Debye temperature, longitudinal speed of sound and volume per atom of crystals of four elements

For 10 crystals of four elements, the Debye temperature, longitudinal speed of sound and volume per atom were calculated at the SevenNet-l3i5+D3(BJ) level using SevenNet. The results are collected in the following table.

| crystal | structure | elastic Debye temperature (K) | longitudinal speed of sound (km/s) | volume per atom (Å³) |
|---|---|---|---|---|
| GdY3Sc4O12 | Pm | 542.4 | 7.058 | 12.4 |
| GdYSc2O6 | Pmn2_1 | 520.2 | 6.781 | 12.4 |
| Hf2SiSnO8 | Pc | 522.3 | 6.567 | 11.2 |
| Ca4Hf3SnO12 | P-1 | 518.8 | 6.484 | 12.7 |
| Ba3HfSn2O9 | P-3m1 | 488.0 | 6.153 | 14.5 |
| ZrHfSn2O8 | C222 | 350.1 | 5.946 | 14.2 |
| Al5SbAs2P2 | Imm2 | 352.8 | 5.766 | 22.9 |
| ScNbPb2O6 | Amm2 | 330.4 | 4.620 | 14.0 |
| HfTi2Pb3O9 | Cm | 326.8 | 4.373 | 13.2 |
| Si2GeSnO8 | P1 | 293.7 | 3.707 | 16.4 |

As a rule, though not without exception, a crystal with a higher Debye temperature also has a higher longitudinal speed of sound. The trend does not hold for every pair. Hf2SiSnO8 has the higher Debye temperature (522.3 K against 520.2 K), yet its longitudinal speed of sound is lower than that of GdYSc2O6 (6.567 km/s against 6.781 km/s). The highest Debye temperature in the table belongs to GdY3Sc4O12, with 542.4 K. The lowest belongs to Si2GeSnO8, with 293.7 K.